# Table of band gaps for crystals of three elements

The table lists the band gaps of 6 crystals of three elements, calculated with revPBE+D3(BJ) in GPAW 26.7.0. Structural relaxation had been carried out beforehand with PBEsol, and those structures were used without change. The values of mean atomic mass were taken from the formulas and were not part of the computed results.

| crystal | structure | band gap (eV) | mean atomic mass (u) |
|---|---|---|---|
| Al2GaN3 | Cmc2_1 | 3.356 | 27.6 |
| ZnSiO3 | R-3 | 3.886 | 28.3 |
| MgZnO2 | P3m1 | 1.881 | 30.4 |
| In3Ag5Bi4 | Pmm2 | 0.000 | 143.3 |
| Ga3As2P | Imm2 | 1.058 | 65.0 |
| Li4TeO5 | P-1 | 2.985 | 23.5 |

The largest band gap in the set belonged to ZnSiO3, at 3.886 eV, while In3Ag5Bi4 had the smallest band gap, at 0.000 eV. Crystals with a higher mean atomic mass generally had a smaller band gap, although the trend was not strict. The trend was broken by ZnSiO3 and Li4TeO5: although the mean atomic mass was higher for ZnSiO3 (28.3 u) than for Li4TeO5 (23.5 u), the band gap of ZnSiO3 was larger, at 3.886 eV against 2.985 eV.